Here are density of states near the Fermi level, mean nearest-neighbour distance and Fermi velocity for 11 crystals that contain gallium. The calculations used LDA and were carried out in Quantum ESPRESSO 7.5.

<table>
<tr><th>crystal</th><th>DOS within 0.2 eV of the Fermi level (states/eV per atom)</th><th>mean nearest-neighbour distance (Å)</th><th>mean Fermi velocity (×10⁵ m/s)</th></tr>
<tr><td>GaSbN2 (P-4m2)</td><td>0.389</td><td>2.03</td><td>4.18</td></tr>
<tr><td>TaGaNi2 (Heusler)</td><td>0.526</td><td>2.53</td><td>3.79</td></tr>
<tr><td>GaSi (zinc blende)</td><td>0.562</td><td>2.39</td><td>7.83</td></tr>
<tr><td>ScGaPd2 (Heusler)</td><td>0.475</td><td>2.70</td><td>6.26</td></tr>
<tr><td>ScGaNi2 (Heusler)</td><td>0.575</td><td>2.55</td><td>4.84</td></tr>
<tr><td>HfGaNi2 (Heusler)</td><td>0.685</td><td>2.57</td><td>3.66</td></tr>
<tr><td>GaNi (CsCl type)</td><td>0.406</td><td>2.46</td><td>7.29</td></tr>
<tr><td>TiGaNi2 (Heusler)</td><td>0.813</td><td>2.49</td><td>2.88</td></tr>
<tr><td>TiGa3 (I4/mmm)</td><td>0.346</td><td>2.62</td><td>5.64</td></tr>
<tr><td>Ga2Pt (antifluorite)</td><td>0.376</td><td>2.54</td><td>10.62</td></tr>
<tr><td>YGa (Cmcm)</td><td>0.868</td><td>2.77</td><td>2.88</td></tr>
</table>

Where the density of states near the Fermi level is higher, the Fermi velocity is usually lower. GaSi and GaSbN2 run against this tendency. The density of states near the Fermi level of GaSi is higher, at 0.562 states/eV per atom against 0.389 states/eV per atom. Yet its Fermi velocity is higher, at 7.83 ×10⁵ m/s against 4.18 ×10⁵ m/s.